### Crystals that contain indium: band gaps

Band gaps, calculated with r2SCAN+D3(BJ) in GPAW 26.7.0, for 10 crystals that contain indium. Values are below. Structures were relaxed beforehand with a different method, PBE+D3(BJ). The mean atomic mass column comes from the formula, not from the calculations.

```
crystal            band gap (eV)  mean atomic mass (u)
In2Te3 (P3m1)               0.00                 122.5
NaIn2CuI8 (P3m1)            0.00                 110.9
In2Se3 (P3m1)               0.00                  93.3
In2Se3 (Imm2)               0.56                  93.3
GaInSe2 (Cm)                0.91                  85.6
Ga7InSe8 (P3m1)             1.08                  77.2
InAuCl4 (C2/m)              1.24                  75.6
InAuCl4 (R-3m)              1.28                  75.6
Ga2In2SeS3 (P3m1)           1.27                  68.0
InCuCl4 (R-3m)              0.67                  53.4
```

Most crystals here follow one pattern. The higher the mean atomic mass, the smaller the band gap. A few break it. Compare InAuCl4 (C2/m) and InCuCl4. InAuCl4 (C2/m) has the higher mean atomic mass, 75.6 u against 53.4 u. But its band gap is larger, 1.24 eV against 0.67 eV.